Calculated minimum direct gaps for 12 crystals that contain oxygen are tabulated here. Method: WC, program: Quantum ESPRESSO. Structures were relaxed beforehand with r2SCAN. Unlike the other columns, the mean atomic mass needs no calculation: the formula fixes it.

\begin{tabular}{lrr}
\hline
crystal & minimum direct gap (eV) & mean atomic mass (u) \\
\hline
SiO2 (C222\_1) & 5.81 & 20 \\
SiGeO4 (F-43m) & 4.35 & 27 \\
SrZrO3 (cubic perovskite) & 3.54 & 45 \\
Ta2SbAsO8 (P1) & 2.67 & 57 \\
LaBiO3 (P-3m1) & 2.51 & 79 \\
Ca2TaBiO6 (C2/m) & 2.49 & 57 \\
AlInO3 (R3c) & 2.38 & 38 \\
GeSnO4 (P321) & 2.35 & 43 \\
BaSrTi2O6 (Cm) & 2.33 & 42 \\
BaTiO3 (P3m1) & 2.08 & 47 \\
TaNb2VO10 (Pm) & 1.78 & 41 \\
HfMoO5 (I4mm) & 0.96 & 51 \\
\hline
\end{tabular}

Of all entries, SiO2 has the largest minimum direct gap at 5.81 eV, while HfMoO5 has the smallest at 0.96 eV. Knowing the mean atomic mass of a crystal here says little about its minimum direct gap.